Table of density, formation energy and mean nearest-neighbour distance: crystals that contain phosphorus

This table collects 11 crystals that contain phosphorus. Their density, formation energy and mean nearest-neighbour distance were calculated with VASP 6.6.1 at the PBE+D3(BJ) level. The mean atomic mass column needs no calculation of its own, since the formula fixes it.

```
crystal	structure	density (g/cm³)	mean atomic mass (u)	formation energy (eV/atom)	mean nearest-neighbour distance (Å)
GaB7PN7	Imm2	2.722	17.15	-0.20	1.52
AgP2HO6	R32	5.514	26.68	-0.78	1.77
InBPN	P-6m2	4.162	42.65	0.40	1.97
Pd3P2S8	P-3m1	3.654	49.05	-0.37	2.11
AsP	Cmc2_1	4.468	52.95	0.07	2.37
ScGa2AsP2	P-6m2	3.667	53.55	-0.19	2.45
VWP2Cl2	P-6m2	6.320	61.27	-0.05	2.48
BaNaP	P-62m	3.829	63.76	-0.83	3.09
Mo2PSe2	R-3m	6.963	76.16	-0.29	2.48
SrHgPBr	Pmm2	5.656	99.77	-0.93	2.77
In2W2GeP	Amm2	10.220	116.82	0.08	2.59
```

There is a general trend in the table for the mean atomic mass to be higher where the mean nearest-neighbour distance is larger. The trend does not hold for BaNaP and In2W2GeP. BaNaP has a larger mean nearest-neighbour distance than In2W2GeP (3.09 Å and 2.59 Å). Its mean atomic mass of 63.76 u is still lower than the 116.82 u of In2W2GeP. The largest mean nearest-neighbour distance in this set belongs to BaNaP (3.09 Å). The smallest belongs to GaB7PN7 (1.52 Å).